**Defect formation energy and density of states near the Fermi level in a set of point defects in crystals that contain aluminium**

This table gives calculated values of the defect formation energy and density of states near the Fermi level for 9 point defects in crystals that contain aluminium, with every calculation done in Quantum ESPRESSO 7.5 at the PBEsol level.

```json
[
  {"crystal": "AlFe3H", "crystal structure": "Pm-3m", "defect": "Al-on-Fe antisite, cell of 40 atoms", "defect formation energy (eV)": 0.3, "DOS within 0.4 eV of the Fermi level (states/eV per atom)": 0.768},
  {"crystal": "Ta2AlCu", "crystal structure": "Pmmm", "defect": "Ta-on-Cu antisite, cell of 32 atoms", "defect formation energy (eV)": 0.3, "DOS within 0.4 eV of the Fermi level (states/eV per atom)": 0.571},
  {"crystal": "Ti3TaAl8", "crystal structure": "Cm", "defect": "N interstitial, cell of 25 atoms", "defect formation energy (eV)": -1.3, "DOS within 0.4 eV of the Fermi level (states/eV per atom)": 0.469},
  {"crystal": "Al2NiCuPt", "crystal structure": "P3m1", "defect": "Pt vacancy, cell of 29 atoms", "defect formation energy (eV)": 2.5, "DOS within 0.4 eV of the Fermi level (states/eV per atom)": 0.454},
  {"crystal": "ScAlAg2", "crystal structure": "Heusler", "defect": "Al vacancy, cell of 31 atoms", "defect formation energy (eV)": 2.4, "DOS within 0.4 eV of the Fermi level (states/eV per atom)": 0.439},
  {"crystal": "Al4Ni3Pt", "crystal structure": "P4/mmm", "defect": "Al-on-Pt antisite, cell of 32 atoms", "defect formation energy (eV)": 1.7, "DOS within 0.4 eV of the Fermi level (states/eV per atom)": 0.380},
  {"crystal": "AlAg", "crystal structure": "P3m1", "defect": "Ag vacancy (site 3 of 4), cell of 31 atoms", "defect formation energy (eV)": 0.8, "DOS within 0.4 eV of the Fermi level (states/eV per atom)": 0.339},
  {"crystal": "Hf4AlGaN2", "crystal structure": "P-6m2", "defect": "Ga-on-Al antisite, cell of 32 atoms", "defect formation energy (eV)": -0.2, "DOS within 0.4 eV of the Fermi level (states/eV per atom)": 0.320},
  {"crystal": "Al3InAsN3", "crystal structure": "P3m1", "defect": "As-on-Al antisite (next to 1 N), +3% biaxial strain in the (0001) plane, cell of 32 atoms", "defect formation energy (eV)": 0.5, "DOS within 0.4 eV of the Fermi level (states/eV per atom)": 0.080}
]
```

Of all the crystals in the table, the Al-on-Fe antisite in AlFe3H has the highest density of states near the Fermi level at 0.768 states/eV per atom, while the As-on-Al antisite in Al3InAsN3 has the lowest density of states near the Fermi level at 0.080 states/eV per atom. The density of states near the Fermi level does not follow the defect formation energy in any obvious pattern across this set of crystals. Here the defects are neutral, with energies calculated for the exchange of atoms with the pure elements.